# Crystals that contain germanium: mean nearest-neighbour distance, formation energy and Fermi velocity from calculation

For 8 crystals that contain germanium, the mean nearest-neighbour distance, formation energy and Fermi velocity were calculated with r2SCAN in GPAW, and the table gathers the results. One column stands apart: the mean atomic mass follows from the composition, not from the calculations.

| crystal | mean nearest-neighbour distance (Å) | mean atomic mass (u) | formation energy (eV/atom) | mean Fermi velocity (×10⁵ m/s) |
|---|---|---|---|---|
| MgGeP2 (R-3m) | 2.568 | 40 | -0.117 | 5.669 |
| TiGeSnC (P3m1) | 2.190 | 63 | 0.470 | 2.819 |
| Nb2GeC (R-3m) | 2.339 | 68 | -0.503 | 5.115 |
| ZrMoSiGe (Pmmm) | 2.668 | 72 | -0.212 | 5.803 |
| ScRuGe2 (Heusler) | 2.738 | 73 | -0.397 | 4.601 |
| Cd2Ge (antifluorite) | 2.821 | 99 | 0.096 | 9.688 |
| Zn2AuGe (F-43m) | 2.793 | 100 | 0.219 | 10.009 |
| TaGe2 (I4/mmm) | 2.763 | 109 | -0.157 | 8.418 |

A larger mean nearest-neighbour distance generally goes with a higher Fermi velocity here, although individual crystals may not follow it. One pair that goes against it is ScRuGe2 and MgGeP2. Although ScRuGe2 has the larger mean nearest-neighbour distance, 2.738 Å compared with 2.568 Å, its Fermi velocity of 4.601 ×10⁵ m/s is lower than the 5.669 ×10⁵ m/s of MgGeP2. With mean nearest-neighbour distances of 2.738 Å and 2.763 Å, ScRuGe2 and TaGe2 are almost level in mean nearest-neighbour distance, but not in Fermi velocity, where they reach 4.601 ×10⁵ m/s and 8.418 ×10⁵ m/s. The largest mean nearest-neighbour distance in the table belongs to Cd2Ge, at 2.821 Å, and the smallest mean nearest-neighbour distance to TiGeSnC, at 2.190 Å.